The distance to the site's neighbours, change in volume per atom and maximum gap near the Fermi level in this table rest on calculations with PBEsol in the unnamed plane-wave code and cover 16 point defects in crystals that contain gallium.

| crystal | crystal structure | defect | mean distance to neighbours (Å) | change in volume (%) | max. gap near the Fermi level (eV) |
|---|---|---|---|---|---|
| ScAl2GaN4 | Pm | Hf-doped, +3% biaxial strain in the (010) plane, cell of 32 atoms | 2.0661 | 0.21 | 2.645 |
| Al2GaInO6 | R3 | Sn-doped, cell of 40 atoms | 2.0856 | 3.89 | 2.569 |
| LaGaO3 | R-3c | Hg-doped, cell of 30 atoms | 2.1903 | 4.67 | 2.463 |
| GaAlN2 | Cm | Cd-doped, cell of 36 atoms | 2.1650 | 2.41 | 2.290 |
| TaGaO4 | P2/c | P-doped, cell of 24 atoms | 2.1375 | 5.01 | 1.337 |
| GaAgO2 | R-3m | Pb-doped, cell of 28 atoms | 2.3144 | 2.32 | 1.192 |
| GaP | zinc blende | 6.25% Ge | 2.3817 | 0.25 | 1.091 |
| YScGaN3 | P3m1 | Ca-doped, cell of 24 atoms | 2.3600 | 2.22 | 0.840 |
| AlGaIn2P4 | Cm | Ge-doped, −2% biaxial strain in the (001) plane, cell of 32 atoms | 2.3704 | 0.58 | 0.832 |
| YSc2Ga2N5 | R-3m | Al-doped, cell of 30 atoms | 2.1302 | −0.61 | 0.819 |
| Al7GaAs8 | P-4m2 | Pb-doped, cell of 32 atoms | 2.7510 | 2.59 | 0.773 |
| Zn3GaInO6 | R3m | Sn-doped, cell of 44 atoms | 2.1209 | 0.53 | 0.734 |
| Al3Ga4Sb7 | Cm | As-doped, cell of 42 atoms | 2.4990 | −1.16 | 0.562 |
| AlGaIn2As2P2 | Fmm2 | Sn-doped, cell of 32 atoms | 2.6199 | 2.29 | 0.365 |
| Al2GaAsP2 | I-4m2 | 25% Pb | 2.7160 | 6.48 | 0.339 |
| Al2GaInP4 | R3m | Pb-doped, cell of 32 atoms | 2.6393 | 2.52 | 0.264 |

The distance to the site's neighbours ranges from 2.0661 Å for Hf-doped ScAl2GaN4 to 2.7510 Å for Pb-doped Al7GaAs8. The maximum gap near the Fermi level and the distance to the site's neighbours mostly run in opposite directions: a larger maximum gap near the Fermi level usually comes with a smaller distance to the site's neighbours.

One exception involves Pb-doped GaAgO2 and Sn-doped Zn3GaInO6. The maximum gap near the Fermi level of Pb-doped GaAgO2 (1.192 eV) exceeds that of Sn-doped Zn3GaInO6 (0.734 eV), while its distance to the site's neighbours (2.3144 Å) is larger than that of Sn-doped Zn3GaInO6 (2.1209 Å). A mean distance to the site's neighbours of 2.6956 Å holds for the 3 crystals that contain arsenic, against 2.2662 Å for the rest.